## Formation energy and band gap of crystals of space group I-42m that contain oxygen

The formation energy and band gap of 10 crystals of space group I-42m that contain oxygen were calculated with PBE in GPAW 26.7.0, and the results are collected in the following table. The mean atomic mass is not a result of the calculations but follows directly from the chemical formula. Not all of these crystals are necessarily makeable, and calculations of this kind do not decide the matter. Some exist only on paper.

```
crystal	formation energy (eV/atom)	mean atomic mass (u)	band gap (eV)
GeNi2O4	-0.922	36.3	0.000
SrSn2PbO6	-1.782	62.8	1.368
Hf3NbO8	-3.126	63.0	0.000
BaSn2PbO6	-1.761	67.8	1.209
NaLaRu2O6	-1.670	46.0	0.000
CaSn2PbO6	-1.765	58.1	1.435
NaLaHf2O6	-3.194	61.5	3.932
SrRu2PbO6	-1.352	59.3	0.000
La2CrO6	-2.774	47.3	2.313
CoCu2SiO4	-1.160	34.8	0.000
```

For CaSn2PbO6 1.435 eV, SrSn2PbO6 1.368 eV, BaSn2PbO6 1.209 eV, where only one element changes down a group, each step brings a drop in the band gap. Band gap and formation energy are negatively correlated in this set: crystals whose band gap is larger mostly have a lower formation energy.

This does not apply to every pair. BaSn2PbO6 has a larger band gap than Hf3NbO8 (1.209 eV and 0.000 eV) and nevertheless a higher formation energy (-1.761 eV/atom and -3.126 eV/atom). Averaged over the 3 crystals that contain lanthanum, the band gap is 2.082 eV. For the remaining crystals the mean is 0.573 eV.